Calculated minimum optical phonon frequency, volume per atom and bulk modulus for crystals that contain magnesium

For 8 crystals that contain magnesium, the table reports the minimum optical phonon frequency, volume per atom and bulk modulus, computed at the PBEsol level in VASP.

| crystal | min. optical phonon at Γ (cm⁻¹) | volume per atom (Å³) | bulk modulus (GPa) |
|---|---|---|---|
| Mg2ZnC3N6 (C2/m) | 140.7 | 10.714 | 109.74 |
| Mg3SeS2 (I-4m2) | 80.4 | 23.678 | 54.74 |
| MgZr3 (Pm-3n) | 82.1 | 21.918 | 85.28 |
| Mg3Te2Se (P-3m1) | 65.2 | 23.870 | 54.48 |
| SrMg2ZnIn (I4mm) | 85.1 | 25.359 | 39.40 |
| Mg3ZnSe4 (P-6m2) | −45.5 | 23.779 | 54.39 |
| Mg3TeSe2 (I-4m2) | 53.0 | 28.402 | 43.64 |
| CsKMgS2 (P-4m2) | 42.1 | 29.798 | 29.64 |

Crystals with a higher bulk modulus tend to have a smaller volume per atom, although the relation is not strict. Mg3Te2Se and Mg3ZnSe4 run against the tendency: with a bulk modulus of 54.48 GPa against 54.39 GPa, Mg3Te2Se has the higher bulk modulus, whereas its volume per atom, 23.870 Å³ against 23.779 Å³, is larger. Separating the 3 crystals that contain zinc from the others gives mean values of the volume per atom of 19.951 Å³ and 25.533 Å³, respectively. Phonon frequencies are listed with imaginary values shown as negative numbers. Any such value means that the structure, as given, is not stable.